## The gap between filled and empty levels and outward shift of the neighbours of point defects in crystals that contain sulfur

Using PBEsol in the unnamed plane-wave code, I worked out the gap between filled and empty levels and outward shift of the neighbours for 6 point defects in crystals that contain sulfur, and these calculated values make up the table below.

| crystal | crystal structure | defect | gap between filled and empty levels (eV) | mean outward shift of neighbours (Å) |
|---|---|---|---|---|
| CdHgSeS | Pmm2 | S-on-Hg antisite, cell of 32 atoms | 0.029 | -0.11 |
| Cu2HgGeS4 | I-42m | Ge-on-Hg antisite, +1.5% biaxial strain in the (001) plane, cell of 32 atoms | 0.000 | 0.03 |
| Zn2SeS | P3m1 | Se-on-S antisite (site 2 of 3), cell of 48 atoms | 1.452 | 0.08 |
| Sn3Se3S | – | Se-on-Sn antisite (next to 2 S and 2 Se), sheet, cell of 28 atoms | 0.096 | 0.01 |
| MgS | P6_3mc | Mg vacancy (site 2 of 4), cell of 47 atoms | 0.064 | 0.06 |
| In2CuAgS4 | P-4m2 | In-on-Cu antisite, cell of 32 atoms | 0.000 | 0.27 |

I could not find a clear connection between the gap between filled and empty levels and the outward shift of the neighbours in these results. Taking the 3 crystals that contain selenium on their own gives a mean gap between filled and empty levels of 0.526 eV, while the rest of the table averages 0.021 eV.